Crystals that contain nickel: density, volume per atom and formation energy

None of the values in this table are measured. The density, volume per atom and formation energy of these 9 crystals that contain nickel come from SevenNet-0 calculations carried out in SevenNet. One column is not a result of the calculations at all: the mean atomic mass is given by the formula.

\begin{tabular}{lrrrrr}
\hline
crystal & structure & density (g/cm³) & volume per atom (Å³) & mean atomic mass (u) & formation energy (eV/atom) \\
\hline
Ni2B & I4/mcm & 8.083 & 8.78 & 43 & -0.310 \\
Ni4N & Pm-3m & 8.077 & 10.23 & 50 & 0.077 \\
CoNiSi & half-Heusler & 6.403 & 12.60 & 49 & -0.106 \\
CoNi3Si8 & Pmmm & 4.800 & 13.25 & 38 & -0.408 \\
HfCoNiSi2 & F222 & 8.652 & 13.52 & 70 & -0.789 \\
NiRh3 & Cu3Au type & 11.257 & 13.55 & 92 & 0.041 \\
CoNi2IrSi8 & Cm & 5.942 & 13.82 & 49 & -0.434 \\
NiMo3 & Cu3Au type & 9.754 & 14.75 & 87 & 0.027 \\
In2NiCu2Au & P3m1 & 10.764 & 15.74 & 102 & -0.041 \\
\hline
\end{tabular}

A larger volume per atom usually goes with a higher mean atomic mass in this table. This is a tendency, and it has exceptions. A counterexample is CoNi3Si8, which has a larger volume per atom than Ni4N (13.25 Å³ against 10.23 Å³) and still a mean atomic mass that is lower (38 u against 50 u). Another pair that goes against the trend is CoNi2IrSi8 and HfCoNiSi2. The volume per atom of CoNi2IrSi8 is larger, 13.82 Å³ versus 13.52 Å³, but its mean atomic mass of 49 u is lower than the 70 u of HfCoNiSi2. The largest volume per atom in the table belongs to In2NiCu2Au, at 15.74 Å³, and the smallest to Ni2B, at 8.78 Å³. With 13.55 Å³ and 13.82 Å³, NiRh3 and CoNi2IrSi8 are almost equal in volume per atom, yet the mean atomic mass is 92 u for NiRh3 and 49 u for CoNi2IrSi8.